# Values of minimum optical phonon frequency and transverse speed of sound in crystals of space group Pm

The table lists the minimum optical phonon frequency and transverse speed of sound of 12 crystals of space group Pm, calculated with PET-OMat-S in UPET.

```
crystal      min. optical phonon at Γ (cm⁻¹)  transverse speed of sound (km/s)
ZrTi3Si2Ge2                              124                             3.615
Ti2V2PdSi3                               100                             3.249
HfMoN                                     77                             3.142
Ir4SiGe3                                  76                             2.336
Ti2PdIrSi4                                72                             2.342
CoNiPt2Ge4                                71                             2.285
Si7Sn                                     60                             4.108
Pd3Pt2RuSi3                               52                             2.324
AlGaAsN                                   52                             3.103
Si5Ge6Sn                                  46                             3.327
AlGa2TlP4                                 41                             2.963
Ge12SnC3                                  31                             2.716
```

ZrTi3Si2Ge2 marks the upper end of the minimum optical phonon frequency range with 124 cm⁻¹, and Ge12SnC3 the lower end with 31 cm⁻¹. In this set, knowing the minimum optical phonon frequency gives no useful indication of the transverse speed of sound. HfMoN and Ir4SiGe3 are close in minimum optical phonon frequency, at 77 cm⁻¹ and 76 cm⁻¹, yet their transverse speed of sound differs markedly, 3.142 km/s for HfMoN and 2.336 km/s for Ir4SiGe3. The mean minimum optical phonon frequency is 99 cm⁻¹ for the 3 crystals that contain titanium and 56 cm⁻¹ for all others.